# Poisson's ratio, bulk modulus and mean nearest-neighbour distance for a set of crystals of the CsCl type that contain silver

Using PBEsol in Quantum ESPRESSO 7.5, I worked out the Poisson's ratio, bulk modulus and mean nearest-neighbour distance for 6 crystals of the CsCl type that contain silver, and these calculated values make up the table below.

\begin{tabular}{lrrr}
\hline
crystal & Poisson's ratio & bulk modulus (GPa) & mean nearest-neighbour distance (Å) \\
\hline
CdAg & 0.40 & 102 & 2.87 \\
LaAg & 0.39 & 58 & 3.25 \\
ZnAg & 0.39 & 118 & 2.70 \\
ScAg & 0.35 & 93 & 2.93 \\
YAg & 0.33 & 76 & 3.10 \\
MgAg & 0.31 & 73 & 2.84 \\
\hline
\end{tabular}

The mean nearest-neighbour distance ranges from 2.70 Å for ZnAg up to 3.25 Å for LaAg. Crystals whose bulk modulus is higher mostly turn out to have a smaller mean nearest-neighbour distance. ScAg and MgAg are a case where the tendency fails, since ScAg has the higher bulk modulus (93 GPa compared with 73 GPa) but a mean nearest-neighbour distance that is larger (2.93 Å compared with 2.84 Å). Going down the group in the series ScAg 2.93 Å, YAg 3.10 Å, LaAg 3.25 Å, the mean nearest-neighbour distance goes up at every step.